The table below gives minimum direct gap, electron affinity and ionisation energy for 8 films that contain barium, all calculated with PBE using GPAW 26.7.0. I used structures that had already been relaxed with PBEsol.

```
crystal	crystal structure	film	minimum direct gap (eV)	electron affinity (eV)	ionisation energy (eV)
BaAg2S2(11-20)	P-3m1	6.5 Å	1.21	2.74	3.9
BaLiGaP2(100)	I-4m2	4.0 Å	0.96	2.58	3.5
BaSnS2(010)	P2_1/c	18.0 Å	1.81	1.95	3.7
BaSrS2(110)	–	8 Å, Ba at the surface	2.11	1.44	3.5
BaO(001)	rock salt	11.2 Å	2.15	1.03	3.0
BaH2(010)	Pnma	6.2 Å	2.58	0.99	3.6
RbBa2PCl2(11-20)	P-6m2	6.7 Å	0.44	2.04	2.4
BaGe3(10-11)	P6_3/mmc	3.8 Å	0.63	3.12	3.7
```

Of all entries, BaGe3(10-11) has the largest electron affinity, at 3.12 eV, and BaH2(010) has the smallest, at 0.99 eV. Crystals with a larger minimum direct gap mostly have a smaller electron affinity, though not in every case. One exception is BaAg2S2(11-20): its minimum direct gap is larger than that of RbBa2PCl2(11-20) (1.21 eV against 0.44 eV), yet its electron affinity is larger (2.74 eV against 2.04 eV).